The electron affinity, ionisation energy, surface energy and minimum direct gap reported here for 18 films that contain oxygen are calculated values. I obtained them with r2SCAN, as implemented in GPAW, and list them in the table.

```
crystal	crystal structure	film	electron affinity (eV)	ionisation energy (eV)	surface energy (J/m²)	minimum direct gap (eV)
CaSO4(001)	Cmcm	10.5 Å	1.107	7.439	0.424	6.931
SiO2(001)	C2/c	3.4 Å	3.017	8.745	0.934	5.802
Al2O3(11-20)	R3m	6.0 Å	2.056	6.924	1.261	4.887
YAlO3(11-20)	R-3c	7.9 Å	2.069	6.711	1.499	4.643
ZrGeO4(001)	I4_1/a	7.9 Å	3.333	7.827	1.139	4.502
MgHf2O5(001)	Cmcm	15.5 Å	1.423	5.651	1.923	4.443
NaReO4(001)	I4_1/a	5.8 Å	4.303	8.373	0.235	4.070
ZrTiO4(001)	C2/m	7.2 Å	3.129	6.450	1.472	3.457
BaO2(001)	I4/mmm	3.4 Å	1.328	4.392	0.362	3.292
LuVO4(001)	I4_1/a	11.0 Å	4.841	7.742	0.867	2.901
Ta2O5(010)	Pmmn	19.5 Å	4.402	5.871	0.828	2.401
GeSnO4(100)	P-42_1m	6.9 Å	5.997	8.370	1.272	2.373
TiGeO4(010)	Cmmm	6.4 Å	5.993	8.206	0.869	2.213
Ba2CaMoO6(110)	Fm-3m	8.8 Å	3.124	5.294	1.069	2.170
SiGeO4(001)	P-42_1m	16.8 Å	4.999	6.639	2.782	1.640
In2O3(0001)	R-3c	4.9 Å	4.054	5.681	1.372	1.627
Au2O3(010)	Fdd2	6.4 Å	6.332	6.699	1.385	0.407
Ag4WO4(001)	I4/mmm	7.3 Å	4.896	5.045	0.561	0.149
```

The calculated minimum direct gap is smallest for Ag4WO4(001), with 0.149 eV, and largest for CaSO4(001), with 6.931 eV. The electron affinity and the minimum direct gap broadly run against each other in this table. A larger electron affinity usually comes with a smaller minimum direct gap. This does not hold for SiO2(001) and BaO2(001). Although SiO2(001) has the larger electron affinity (3.017 eV against 1.328 eV), its minimum direct gap (5.802 eV) is larger than that of BaO2(001) (3.292 eV).